**Films that contain chlorine and their ionisation energy, electron affinity and band gap**

The table lists the ionisation energy, electron affinity and band gap of 18 films that contain chlorine. All values were calculated with r2SCAN in VASP. The geometries come from an earlier relaxation with PBEsol.

| crystal | crystal structure | film | ionisation energy (eV) | electron affinity (eV) | band gap (eV) |
|---|---|---|---|---|---|
| Tl2BrCl(11-20) | R-3m | 9.1 Å | 5.73 | 2.4 | 3.322 |
| BaHCl(100) | – | 9 Å, Ba at the surface | 5.02 | 0.9 | 4.086 |
| Na3Li2Cl5(001) | – | 14 Å, Li at the surface | 7.51 | 1.7 | 5.814 |
| CaCl2(111) | fluorite | 7.6 Å | 7.68 | 1.8 | 5.909 |
| NaAgCl2(110) | P4/mmm | 11.0 Å | 5.24 | 3.2 | 2.045 |
| GdCl3(0001) | P6_3/m | 8.1 Å | 8.49 | 4.4 | 4.048 |
| YZrHCl(11-20) | R3m | 7.0 Å | 2.88 | 2.7 | 0.176 |
| Li3Al3Cl2F10(110) | – | 9 Å, Cl at the surface | 8.55 | 2.5 | 6.064 |
| Cs2SnBrCl5(100) | I4mm | 7.4 Å | 7.35 | 4.3 | 3.081 |
| NaLiCl2(110) | P4/mmm | 5.4 Å | 7.28 | 1.0 | 6.277 |
| Rb2CdCl4(100) | I4/mmm | 10.4 Å | 6.53 | 2.6 | 3.944 |
| PbHCl(11-20) | P6_3/mmc | 5.9 Å | 4.34 | 3.3 | 0.995 |
| BaCl2(10-10) | – | 14 Å, Cl at the surface | 7.18 | 1.9 | 5.241 |
| Li4BrCl3(010) | C2/m | 9.1 Å | 6.71 | 1.2 | 5.524 |
| Na5Br2Cl3(100) | C2/m | 9.1 Å | 6.70 | 1.5 | 5.195 |
| PbCl2(110) | fluorite | 12.2 Å | 6.81 | 3.1 | 3.715 |
| Cd2AsCl(11-20) | P3m1 | 8.9 Å | 5.35 | 4.3 | 1.016 |
| CsTlICl(110) | P4mm | 10.2 Å | 5.05 | 1.9 | 3.183 |

The band gap and the electron affinity tend to move in opposite directions. A larger band gap mostly comes with a smaller electron affinity. An exception appears with GdCl3(0001) and YZrHCl(11-20). Of the two, GdCl3(0001) has the larger band gap: 4.048 eV versus 0.176 eV. Its electron affinity, however, is larger: 4.4 eV versus 2.7 eV. We see the same break with Li3Al3Cl2F10(110) and BaHCl(100). For Li3Al3Cl2F10(110), the band gap is 6.064 eV. For BaHCl(100), it is 4.086 eV. So Li3Al3Cl2F10(110) has the larger band gap of the two. Still, its electron affinity is larger: 2.5 eV for Li3Al3Cl2F10(110) and 0.9 eV for BaHCl(100). For BaHCl(100) and GdCl3(0001), the band gap nearly matches, at 4.086 eV and 4.048 eV. The electron affinity clearly does not, at 0.9 eV and 4.4 eV.